**Results for crystals of space group P4/mmm: volume per atom, maximum zone-centre phonon frequency without LO shift and density**

For this sheet I ran MACE-MPA-0 calculations in MACE on 16 crystals of space group P4/mmm. The table gives the resulting volume per atom, maximum zone-centre phonon frequency without LO shift and density.

| crystal | volume per atom (Å³) | max. phonon at Γ, no LO shift (cm⁻¹) | density (g/cm³) |
|---|---|---|---|
| Ta3Pt5W2 | 16.042 | 160.44 | 19.52 |
| Co6PtRuC2 | 10.572 | 571.76 | 10.58 |
| CoWSi2 | 12.103 | 313.05 | 10.25 |
| TiNb2Ru3 | 15.521 | 262.36 | 9.57 |
| BaSr2Ta3O9 | 13.626 | 572.94 | 8.12 |
| CoNiSn4 | 20.212 | 189.77 | 8.11 |
| Zn2Co6BN | 10.700 | 658.22 | 7.90 |
| Ce2AlBiO6 | 13.972 | 750.24 | 7.28 |
| YbLaTi2O6 | 11.851 | 618.06 | 7.06 |
| MgTiCo6C2 | 10.583 | 614.03 | 7.06 |
| ZrHgSeO2 | 19.332 | 477.77 | 6.92 |
| La2InCu | 27.521 | 105.64 | 6.88 |
| LuYTi2O6 | 11.656 | 701.25 | 6.49 |
| HfTi2Ge3O9 | 12.703 | 793.62 | 5.54 |
| Sc2AlRuO6 | 10.996 | 912.08 | 4.74 |
| Al3Ag | 16.677 | 250.80 | 4.70 |

The maximum zone-centre phonon frequency without LO shift and the volume per atom tend to move in opposite directions: where the maximum zone-centre phonon frequency without LO shift is higher, the volume per atom is mostly smaller. Not every pair follows this. For HfTi2Ge3O9 the maximum zone-centre phonon frequency without LO shift is 793.62 cm⁻¹ and for Co6PtRuC2 it is 571.76 cm⁻¹, so HfTi2Ge3O9 has the higher maximum zone-centre phonon frequency without LO shift, yet the volume per atom of HfTi2Ge3O9, 12.703 Å³, is larger than that of Co6PtRuC2, 10.572 Å³.

Comparing Ce2AlBiO6 with MgTiCo6C2 gives another exception: although Ce2AlBiO6 has the higher maximum zone-centre phonon frequency without LO shift, 750.24 cm⁻¹ against 614.03 cm⁻¹, its volume per atom (13.972 Å³) is larger than that of MgTiCo6C2 (10.583 Å³). Among these crystals, the volume per atom of La2InCu is largest, at 27.521 Å³, while that of Co6PtRuC2 is smallest, at 10.572 Å³.